**Crystals of three elements: densities of states near the Fermi level**

We calculated the densities of states near the Fermi level of 8 crystals of three elements. The method was RPBE, and the program was GPAW 26.7.0. The atomic positions and cell shapes were taken from a prior PBEsol relaxation. Unlike the other columns, the mean atomic mass is not computed. It is fixed by the composition.

| crystal | structure | mean atomic mass (u) | DOS within 0.2 eV of the Fermi level (states/eV per atom) |
|---|---|---|---|
| TiTaC | P3m1 | 80 | 0.96 |
| BaAlPt | P-6m2 | 120 | 0.90 |
| W3SnC | Pm-3m | 136 | 0.54 |
| Co3NiSi4 | R3 | 43 | 0.39 |
| TaNbN | P3m1 | 96 | 0.38 |
| FeReS4 | P2/m | 62 | 0.30 |
| LiB2C4 | Amm2 | 11 | 0.22 |
| TaSi3C4 | Pm | 39 | 0.21 |

Sorting by mean atomic mass roughly sorts the crystals by density of states near the Fermi level as well. Where the mean atomic mass is higher, the density of states near the Fermi level is usually higher. The trend does not hold for W3SnC and TiTaC. W3SnC has a higher mean atomic mass than TiTaC (136 u and 80 u). Its density of states near the Fermi level of 0.54 states/eV per atom is still lower than the 0.96 states/eV per atom of TiTaC. Of all crystals listed, TiTaC has the highest density of states near the Fermi level (0.96 states/eV per atom). TaSi3C4 has the lowest density of states near the Fermi level (0.21 states/eV per atom).